# Minimum direct gaps across a set of crystals that contain sulfur

Using the unnamed code with HSE06, the minimum direct gaps were calculated for 11 crystals that contain sulfur, and the results are gathered in the table. Before these calculations, all structures were relaxed with PBE. The mean atomic mass in the table requires no calculation, since it follows from the formula.

| crystal | structure | minimum direct gap (eV) | mean atomic mass (u) |
|---|---|---|---|
| Cd3TeS2 | P3m1 | 0.69 | 88 |
| LuAgSO | I-4m2 | 2.34 | 83 |
| Zn6Te3SeS2 | P31m | 1.28 | 77 |
| MgPbS2 | I4/mcm | 0.45 | 74 |
| RuS2 | Pa-3 | 1.94 | 55 |
| ZrZnCu2S4 | I-4 | 2.50 | 51 |
| NbCu3S4 | P-43m | 3.13 | 51 |
| VCu3S4 | P-43m | 2.40 | 46 |
| Na2Nb2S3O3 | R3 | 2.10 | 38 |
| Mg6ZnS7 | R-3m | 3.33 | 31 |
| CaTiSO2 | P3m1 | 3.02 | 30 |

The minimum direct gap and the mean atomic mass tend to run counter to each other, with a larger minimum direct gap generally accompanied by a lower mean atomic mass. Not every crystal follows this pattern. Compare ZrZnCu2S4 and Na2Nb2S3O3, whose minimum direct gap values are 2.50 eV and 2.10 eV, respectively. Although the minimum direct gap of ZrZnCu2S4 is larger, its mean atomic mass (51 u) is higher than that of Na2Nb2S3O3 (38 u). We see a further exception when comparing LuAgSO with MgPbS2. The minimum direct gap is larger for LuAgSO than for MgPbS2 (2.34 eV and 0.45 eV), whereas the mean atomic mass of LuAgSO, 83 u, is higher than the 74 u of MgPbS2.